### The isotopically pure lattice thermal conductivity at 300 K and volume per atom of crystals that contain copper

For 10 crystals that contain copper, we calculated the isotopically pure lattice thermal conductivity at 300 K and volume per atom with PET-OMAD-S, using UPET. The results are collected in the table that follows. The mean atomic mass was not computed in the calculations but derived from the formula.

```
crystal             lattice thermal conductivity at 300 K, single isotopes (W/(m K))  volume per atom (Å³)  mean atomic mass (u)
GaCuO2 (R-3m)                                                                   16.3                 10.91                    41
Cu3SbS4 (I-42m)                                                                  6.1                 18.94                    55
ZnCu2PbS4 (I-4)                                                                  5.8                 20.15                    66
VCu3Se4 (P-43m)                                                                  7.5                 20.93                    70
Cu3SbSe4 (I-42m)                                                                 3.7                 22.12                    79
InCuSe2 (P3m1)                                                                   3.8                 24.02                    84
In2CuAsSe2 (I-4m2)                                                               7.3                 25.44                    88
ZnCu2GeTe4 (I-4)                                                                 8.4                 26.76                    97
Cu3SbTe4 (I-42m)                                                                 3.1                 27.36                   103
InCuTe2 (P-4m2)                                                                  7.8                 29.77                   108
```

The isotopically pure lattice thermal conductivity at 300 K ranges from 3.1 W/(m K) for Cu3SbTe4 up to 16.3 W/(m K) for GaCuO2. There is no evident pattern connecting the isotopically pure lattice thermal conductivity at 300 K with the mean atomic mass among these crystals. The 3 crystals that contain antimony have a mean isotopically pure lattice thermal conductivity at 300 K of 4.3 W/(m K), while the rest average 8.1 W/(m K).